# Computed values for crystals of space group Cm that contain selenium: band gaps

Calculations with r2SCAN in the unnamed code give the band gaps of the 11 crystals of space group Cm that contain selenium listed in the table below. All crystal structures were first relaxed with a different method, namely PBEsol, and then used in these calculations. The mean atomic mass in the table is not a result of the calculations. It follows directly from the formula.

| crystal | mean atomic mass (u) | band gap (eV) |
|---|---|---|
| InGe2Sb3Te4Se4 | 104 | 0.0 |
| Pt2TeSe2S | 118 | 0.0 |
| GaGe2Sb3Te4Se4 | 100 | 0.0 |
| Hg3SeS2 | 124 | 0.0 |
| Ge2BiSb3Se8 | 97 | 0.2 |
| Ge2SnSe3 | 83 | 0.3 |
| Ag2As2TeSe2S3 | 75 | 0.4 |
| Ag2As2Se3S3 | 70 | 0.5 |
| MnCdTeSe | 93 | 1.0 |
| ZnBe2CdTe3Se | 82 | 2.1 |
| Mg5Se2S3 | 38 | 3.5 |

The mean atomic mass tends to run against the band gap. Crystals whose band gap is larger mostly show a lower mean atomic mass, though not in every case. Compare MnCdTeSe with Ag2As2TeSe2S3. The band gap is 1.0 eV for MnCdTeSe and 0.4 eV for Ag2As2TeSe2S3, so that of MnCdTeSe is larger. Even so, the mean atomic mass of MnCdTeSe, 93 u, is higher than that of Ag2As2TeSe2S3, 75 u.